This brief covers 9 vanadium-doped crystals that contain oxygen. For each, it gives distance to the site's neighbours and change in volume per atom. The values come from PET-OMat-S calculations run in UPET 0.3.1.

| crystal | crystal structure | defect | mean distance to neighbours (Å) | change in volume (%) |
|---|---|---|---|---|
| ZrHfSiGeO8 | I-4 | V-doped, cell of 48 atoms | 2.147 | -1.46 |
| In2O3 | R-3c | V-doped, cell of 40 atoms | 2.101 | -1.25 |
| NbP2O7 | Pa-3 | V-doped, cell of 40 atoms | 2.044 | -1.97 |
| Ba2ZrO4 | I4/mmm | V-doped, cell of 35 atoms | 2.006 | -1.87 |
| HfTi3O8 | P2/m | V-doped, cell of 24 atoms | 1.985 | 0.17 |
| MoO3 | ReO3 type | V-doped, cell of 32 atoms | 1.900 | -0.96 |
| Li4TiO4 | Cmcm | V-doped, cell of 36 atoms | 1.836 | -0.16 |
| WMoO6 | Amm2 | V-doped, cell of 32 atoms | 1.799 | -0.87 |
| BaTiO3 | Cmm2 | V-doped, +3% biaxial strain in the (110) plane, cell of 30 atoms | 1.748 | 0.01 |

For change in volume per atom, V-doped HfTi3O8 leads with 0.17 %. V-doped NbP2O7 comes last with -1.97 %. The trend is negative. A larger distance to the site's neighbours usually comes with a smaller change in volume per atom. Not every pair fits. For V-doped HfTi3O8, the distance to the site's neighbours is 1.985 Å, larger than the 1.799 Å of V-doped WMoO6. Its change in volume per atom of 0.17 % is larger than the -0.87 % of V-doped WMoO6.